# Computed band gap and effective electron mass of crystals that contain aluminium

I ran optB88-vdW calculations in SIESTA 5.4.2 for 11 crystals that contain aluminium, and the table gives the resulting band gap and effective electron mass. Before these calculations, the structures were relaxed with a different method, PBEsol. Note that the mean atomic mass column comes from the chemical formula, not from the calculations.

```json
[
  {"crystal": "AlInAs2", "structure": "P3m1", "mean atomic mass (u)": 72.91, "band gap (eV)": 0.544, "electron mass (mₑ)": 0.05},
  {"crystal": "AlInS3", "structure": "C2/m", "mean atomic mass (u)": 47.60, "band gap (eV)": 1.057, "electron mass (mₑ)": 0.16},
  {"crystal": "Al3Ga3As4P2", "structure": "P3m1", "mean atomic mass (u)": 54.31, "band gap (eV)": 1.098, "electron mass (mₑ)": 0.10},
  {"crystal": "AlIn3Cd2O8", "structure": "R-3m", "mean atomic mass (u)": 51.73, "band gap (eV)": 1.239, "electron mass (mₑ)": 0.19},
  {"crystal": "AlGaAsP", "structure": "Pm", "mean atomic mass (u)": 50.65, "band gap (eV)": 1.312, "electron mass (mₑ)": 0.31},
  {"crystal": "AlGa3In2N6", "structure": "P31m", "mean atomic mass (u)": 45.82, "band gap (eV)": 1.399, "electron mass (mₑ)": 0.15},
  {"crystal": "AlGa2InO6", "structure": "Cm", "mean atomic mass (u)": 37.72, "band gap (eV)": 1.957, "electron mass (mₑ)": 0.25},
  {"crystal": "Mg2AlIn3O8", "structure": "R-3m", "mean atomic mass (u)": 39.15, "band gap (eV)": 2.213, "electron mass (mₑ)": 0.27},
  {"crystal": "AlGaIn2O6", "structure": "R3", "mean atomic mass (u)": 42.23, "band gap (eV)": 2.234, "electron mass (mₑ)": 0.23},
  {"crystal": "AlInO3", "structure": "R3c", "mean atomic mass (u)": 37.96, "band gap (eV)": 2.550, "electron mass (mₑ)": 0.29},
  {"crystal": "LuYAl2O6", "structure": "P-3m1", "mean atomic mass (u)": 41.38, "band gap (eV)": 3.714, "electron mass (mₑ)": 0.39}
]
```

- As a rule, though not without exceptions, a larger band gap goes together with a larger effective electron mass in this table.
- Compare AlGaIn2O6 with AlGaAsP. The band gap is 2.234 eV for AlGaIn2O6 and 1.312 eV for AlGaAsP, so it is larger for AlGaIn2O6, yet the effective electron mass of AlGaIn2O6, 0.23 mₑ, is smaller than the 0.31 mₑ of AlGaAsP.
- AlInAs2 shows the smallest effective electron mass (0.05 mₑ), and LuYAl2O6 the largest (0.39 mₑ).
- Averaged over the 6 crystals that contain oxygen, the effective electron mass is 0.27 mₑ. For the rest of the table the mean is 0.15 mₑ.